Below you will find 17 crystals of space group R3m that contain phosphorus. Their maximum zone-centre phonon frequency without LO shift, minimum optical phonon frequency, density and mean nearest-neighbour distance were calculated with SevenNet-0, and SevenNet was the program used.

| crystal | max. phonon at Γ, no LO shift (cm⁻¹) | min. optical phonon at Γ (cm⁻¹) | density (g/cm³) | mean nearest-neighbour distance (Å) |
|---|---|---|---|---|
| Al5SbAs2P2 | 398.3 | 47 | 3.326 | 2.43 |
| GaBP2 | 594.7 | 131 | 3.784 | 2.06 |
| GaB4AsP4 | 680.9 | 68 | 3.797 | 2.01 |
| Ga7As2P5 | 341.1 | 33 | 4.356 | 2.39 |
| GaIn6P7 | 334.2 | 32 | 4.516 | 2.53 |
| Al2Ga5Sb4P3 | 406.5 | 19 | 4.534 | 2.49 |
| Ga7Sb2P5 | 340.3 | 26 | 4.588 | 2.40 |
| CuPSe2 | 323.7 | 36 | 4.597 | 2.33 |
| Ga2Sb2As3P | 265.5 | −26 | 4.744 | 2.55 |
| Ga2In3As2P3 | 318.2 | 38 | 4.764 | 2.53 |
| GaInAsP | 305.4 | 64 | 4.808 | 2.50 |
| Ga5SbAs2P2 | 335.8 | 35 | 4.814 | 2.44 |
| In7Sb2P5 | 311.0 | 15 | 4.899 | 2.61 |
| In5SbAs2P2 | 306.9 | 24 | 5.098 | 2.64 |
| Ga2In5As6P | 297.1 | 23 | 5.161 | 2.58 |
| InB3Sb2P2 | 691.3 | 44 | 5.177 | 2.12 |
| MgRuBiP | 346.5 | 28 | 6.749 | 2.51 |

- One trend stands out: when the maximum zone-centre phonon frequency without LO shift is higher, the mean nearest-neighbour distance is in most cases smaller.
- Not every pair follows it. Compare Al2Ga5Sb4P3 and CuPSe2: the maximum zone-centre phonon frequency without LO shift of Al2Ga5Sb4P3 is 406.5 cm⁻¹, that of CuPSe2 is 323.7 cm⁻¹, but for the mean nearest-neighbour distance we find 2.49 Å for Al2Ga5Sb4P3 and 2.33 Å for CuPSe2, so the mean nearest-neighbour distance of Al2Ga5Sb4P3 is larger.
- The highest maximum zone-centre phonon frequency without LO shift belongs to InB3Sb2P2, at 691.3 cm⁻¹. At the other end sits Ga2Sb2As3P, whose maximum zone-centre phonon frequency without LO shift of 265.5 cm⁻¹ is the lowest in the table.

Whenever a phonon frequency in the table is negative, read it as an imaginary frequency. This means that the structure, as given, is not stable.